# Films with (11-20) faces and their calculated ionisation energy and surface energy

Below are the ionisation energy and surface energy of 9 films with (11-20) faces. They were calculated with PBEsol. The program was GPAW.

| crystal | crystal structure | film | ionisation energy (eV) | surface energy (J/m²) |
|---|---|---|---|---|
| WSiC2(11-20) | R3m | 6.2 Å | 4.8 | 2.206 |
| VN(11-20) | wurtzite | 5.9 Å | 4.5 | 1.718 |
| ZnSiN2(11-20) | P3m1 | 9.1 Å | 5.2 | 1.164 |
| MgCdS2(11-20) | P3m1 | 6.1 Å | 6.2 | 0.525 |
| In3As2P(11-20) | P3m1 | 4.2 Å | 5.2 | 0.488 |
| GaInBiAs(11-20) | R3m | 6.6 Å | 4.5 | 0.488 |
| CdS(11-20) | wurtzite | 6.2 Å | 6.1 | 0.428 |
| MgCdSe2(11-20) | P3m1 | 4.3 Å | 6.1 | 0.350 |
| CsInO2(11-20) | P6_3/mmc | 3.4 Å | 4.4 | 0.241 |

The highest ionisation energy belongs to MgCdS2(11-20). The lowest ionisation energy belongs to CsInO2(11-20). The surface energy does not follow the ionisation energy in any clear way here. Consider the 3 crystals that contain cadmium. Their ionisation energy has a mean of 6.1 eV. The other crystals have a mean ionisation energy of 4.8 eV.